The table gives the density, volume per atom and formation energy calculated for 6 crystals of space group Amm2 that contain gallium. The calculations were performed with VASP at the PBE level. The values of the mean atomic mass follow from the formula of each crystal and are not computed quantities.

```
crystal     density (g/cm³)  volume per atom (Å³)  formation energy (eV/atom)  mean atomic mass (u)
SrZrGa2Pb2            7.408                  27.4                       -0.24                   122
Mg14ZnGa              2.264                  21.8                       -0.02                    30
BaZrGa2Pb2            7.431                  29.1                       -0.24                   130
CaZrGa2Pb2            7.425                  25.5                       -0.24                   114
AlGa3SbP3             4.056                  23.1                       -0.31                    56
Al3GaAs3P             3.688                  22.9                       -0.48                    51
```

Among the crystals considered, BaZrGa2Pb2 has the highest density, at 7.431 g/cm³, while the lowest density, 2.264 g/cm³, is obtained for Mg14ZnGa. Crystals with a higher density tend to have a larger volume per atom as well. An exception is found for CaZrGa2Pb2 and SrZrGa2Pb2. The density of CaZrGa2Pb2 is higher (7.425 g/cm³ against 7.408 g/cm³), yet its volume per atom is smaller (25.5 Å³ against 27.4 Å³). The density is obtained as the mean atomic mass in u divided by the volume per atom in Å³, multiplied by 1.6605 to give g/cm³. Down the group, the density varies without a consistent direction: CaZrGa2Pb2 7.425 g/cm³, SrZrGa2Pb2 7.408 g/cm³, BaZrGa2Pb2 7.431 g/cm³. A mean density of 7.421 g/cm³ is obtained for the 3 crystals that contain lead, and one of 3.336 g/cm³ for the remaining crystals. As is common for PBE, the calculated volumes tend to be slightly too large and the densities slightly too low.